The table lists 9 films with (001) faces with their ionisation energy, minimum direct gap and electron affinity. Every value comes from my HSE06 calculations in VASP 6.6.1. The structures themselves come from an earlier relaxation with PBE.

| crystal | crystal structure | film | ionisation energy (eV) | minimum direct gap (eV) | electron affinity (eV) |
|---|---|---|---|---|---|
| SrO(001) | rock salt | 13.0 Å | 4.551 | 3.42 | 1.133 |
| TiO2(001) | Pnma | 9.1 Å | 7.581 | 4.09 | 3.697 |
| Cs2CdF4(001) | I4/mmm | 14.9 Å | 6.933 | 6.52 | 1.067 |
| PbTe(001) | rock salt | 16.4 Å | 4.971 | 1.31 | 3.663 |
| Si(001) | diamond | 9.6 Å, H-capped | 5.547 | 2.02 | 3.528 |
| RbBH4(001) | F-43m | 13.9 Å | 7.504 | 6.73 | 0.769 |
| LiCl(001) | rock salt | 15.4 Å | 8.062 | 7.10 | 1.004 |
| Ge(001) | diamond | 11.5 Å, H-capped | 5.035 | 1.52 | 3.517 |
| PbS(001) | rock salt | 18.0 Å | 4.862 | 1.69 | 3.167 |

The minimum direct gap ranges from 1.31 eV for PbTe(001) up to 7.10 eV for LiCl(001). There is a loose tendency for crystals with a higher ionisation energy to have a larger minimum direct gap too. I'd point out Ge(001) and SrO(001) as a counterexample. Ge(001) has an ionisation energy of 5.035 eV and SrO(001) one of 4.551 eV, while their minimum direct gaps are 1.52 eV and 3.42 eV, so the minimum direct gap of Ge(001) is smaller.